# Data set on crystals that contain cadmium: band gaps

For 12 crystals that contain cadmium, the band gaps were computed with LDA using CP2K, and the results are collected in the following table. The crystal structures used here had previously been relaxed with PBEsol. The column of mean atomic mass is given for reference and follows from the formula alone.

| crystal | structure | mean atomic mass (u) | band gap (eV) |
|---|---|---|---|
| Rb2CdSeSO6 | R3m | 45 | 3.22 |
| CdSO4 | Pmn2_1 | 35 | 3.05 |
| CdF2 | fluorite | 50 | 2.73 |
| Zn4CdSeS4 | R3m | 58 | 1.22 |
| ZnCd3S4 | P3m1 | 66 | 1.00 |
| MgCd2Se3 | I-4m2 | 81 | 0.90 |
| MnCdSeS | Cm | 70 | 0.76 |
| Zn3CdO4 | Pm | 47 | 0.22 |
| CdPbTe2 | R-3m | 144 | 0.00 |
| Cd2HgO3 | R-3m | 79 | 0.00 |
| Cd2Hg6Te6SeS | R3m | 144 | 0.00 |
| CdHg4Te5 | R3m | 155 | 0.00 |

Averaged over the 3 crystals that contain tellurium, the band gap is 0.00 eV. For the remaining crystals the mean is 1.46 eV. In general, the band gap is smaller where the mean atomic mass is higher. A counterexample is ZnCd3S4, whose mean atomic mass (66 u) is higher than that of Zn3CdO4 (47 u) but whose band gap (1.00 eV) is larger than the value for Zn3CdO4 (0.22 eV).